In this example, 11 films with (11-20) faces that contain nitrogen are compared. Their band gap and surface energy were calculated with PBE, using Quantum ESPRESSO 7.5.

| crystal | crystal structure | film | band gap (eV) | surface energy (J/m²) |
|---|---|---|---|---|
| HfNbCN(11-20) | R3m | 6.4 Å | 0.00 | 2.88 |
| NbMoCN(11-20) | P6_3mc | 5.9 Å | 0.00 | 2.77 |
| HfMoCN(11-20) | P3m1 | 7.5 Å | 0.00 | 2.52 |
| WMoN2(11-20) | P6_3/mmc | 4.3 Å | 0.00 | 2.41 |
| GaAlN2(11-20) | P3m1 | 7.9 Å | 2.06 | 1.90 |
| Zr3MoN4(11-20) | P-6m2 | 6.2 Å | 0.00 | 1.80 |
| Ni3N(11-20) | P6_322 | 6.9 Å | 0.00 | 1.73 |
| SrMg2N2(11-20) | P-3m1 | 3.6 Å | 0.50 | 1.16 |
| AlGaPN(11-20) | P3m1 | 5.2 Å | 1.30 | 0.60 |
| AlBN2(11-20) | P3m1 | 5.7 Å | 2.32 | 0.50 |
| ZnCdBrN(11-20) | R3m | 5.2 Å | 0.64 | 0.05 |

It can be seen that band gap and surface energy mostly run in opposite directions: the crystals with a larger band gap usually have a lower surface energy. Not all crystals follow the trend, as GaAlN2(11-20) and SrMg2N2(11-20) show. The band gap is larger for GaAlN2(11-20) (2.06 eV versus 0.50 eV), but the surface energy of GaAlN2(11-20), 1.90 J/m², is higher than that of SrMg2N2(11-20), 1.16 J/m². The table can be split into the 3 crystals that contain carbon and the rest. The mean surface energy is 2.72 J/m² for the first group and 1.27 J/m² for the second.